Using CP2K 2026.2 with PBE, I obtained the densities of states near the Fermi level of 12 crystals that contain lead, listed in the table below. All calculations used structures that had previously been relaxed with PBEsol. Note on the mean atomic mass: it follows from the formula and does not depend on the calculations.

```
crystal,structure,DOS within 0.2 eV of the Fermi level (states/eV per atom),mean atomic mass (u)
Ba2TaPbO6,P4/mmm,0.080,75.88
Ba2NbPbO6,P4/mmm,0.084,67.08
Si2SnPbC2,Imm2,0.191,67.68
Ge2SnPb3C2,Pmm2,0.257,113.70
TiMoPb2O6,P4/mmm,0.273,65.42
V2SnPbO6,Fm-3m,0.344,52.38
V2GePbO6,Fm-3m,0.353,47.77
GePb,I-4m2,0.483,139.91
ZrCuPb2,P4/nmm,0.488,142.29
TaPbSeO3,Amm2,0.498,85.85
SrAl2PbO6,P4/mmm,0.534,44.48
ScPb2BiS6,Fm-3m,0.649,86.07
```

I obtain the highest density of states near the Fermi level for ScPb2BiS6, with 0.649 states/eV per atom, and the lowest for Ba2TaPbO6, with 0.080 states/eV per atom. I could not identify a clear trend linking the mean atomic masses to the densities of states near the Fermi level in this set.